Fermi velocity, mean nearest-neighbour distance and formation energy of crystals of space group Pmmm that contain silicon

10 crystals of space group Pmmm that contain silicon were calculated with r2SCAN in VASP 6.6.1. The table gives their Fermi velocity, mean nearest-neighbour distance and formation energy.

| crystal | mean Fermi velocity (×10⁵ m/s) | mean nearest-neighbour distance (Å) | formation energy (eV/atom) |
|---|---|---|---|
| ZrMoSiGe | 5.9 | 2.67 | −0.20 |
| ZrTaSiGe | 6.3 | 2.68 | −0.33 |
| ZrTaSi2 | 6.1 | 2.66 | −0.34 |
| ZrNbSi2 | 5.5 | 2.67 | −0.42 |
| TiPdSi2 | 4.7 | 2.64 | −0.47 |
| ZrHfSi2 | 4.5 | 2.71 | −0.50 |
| ZrTiSi2 | 4.9 | 2.71 | −0.51 |
| ZrTiSiGe | 3.9 | 2.69 | −0.52 |
| ZrHfSiGe | 4.9 | 2.72 | −0.53 |
| TiPtSi2 | 4.9 | 2.59 | −0.55 |

- ZrMoSiGe has the highest formation energy in the table, −0.20 eV/atom, and TiPtSi2 the lowest, −0.55 eV/atom.
- The Fermi velocity and the formation energy tend to increase together across the table.
- Compare ZrHfSiGe with ZrHfSi2: Fermi velocity 4.9 ×10⁵ m/s and 4.5 ×10⁵ m/s, formation energy −0.53 eV/atom and −0.50 eV/atom. Here the higher Fermi velocity comes with the lower formation energy.
- ZrTiSi2 and TiPdSi2 also go against the tendency. The Fermi velocity of ZrTiSi2 is higher, 4.9 ×10⁵ m/s compared with 4.7 ×10⁵ m/s, while the formation energy of ZrTiSi2 is lower, −0.51 eV/atom compared with −0.47 eV/atom for TiPdSi2.
- Mean formation energy: −0.51 eV/atom for the 4 entries that contain titanium, −0.39 eV/atom for the rest.